## Crystals that contain tellurium: calculated band gap and elastic constant C44

Table 1 gives calculated values of band gap and elastic constant C44 for 6 crystals that contain tellurium. The calculations used r2SCAN and were run in the unnamed code.

<table>
<tr><th>crystal</th><th>structure</th><th>band gap (eV)</th><th>C44 (GPa)</th></tr>
<tr><td>Cu4GeTe5</td><td>R-3m</td><td>0.000</td><td>39.3</td></tr>
<tr><td>GeTe</td><td>rock salt</td><td>0.183</td><td>30.9</td></tr>
<tr><td>Ge4TeSe3</td><td>R3m</td><td>0.329</td><td>28.6</td></tr>
<tr><td>Zn5CdTe6</td><td>P3m1</td><td>1.480</td><td>18.0</td></tr>
<tr><td>Zn2CdTe3</td><td>P6_3mc</td><td>1.371</td><td>16.3</td></tr>
<tr><td>KNaAl2Te4</td><td>I422</td><td>1.970</td><td>12.9</td></tr>
</table>

At 1.970 eV, the band gap of KNaAl2Te4 is the largest in the set. At 0.000 eV, that of Cu4GeTe5 is the smallest. Where the elastic constant C44 is higher, the band gap is usually smaller. A counterexample is found in Zn5CdTe6 and Zn2CdTe3. With 18.0 GPa against 16.3 GPa, Zn5CdTe6 has the higher elastic constant C44. With 1.480 eV against 1.371 eV, its band gap is still larger than that of Zn2CdTe3. A mean band gap of 0.171 eV is found for the 3 crystals that contain germanium. The other crystals give a mean of 1.607 eV.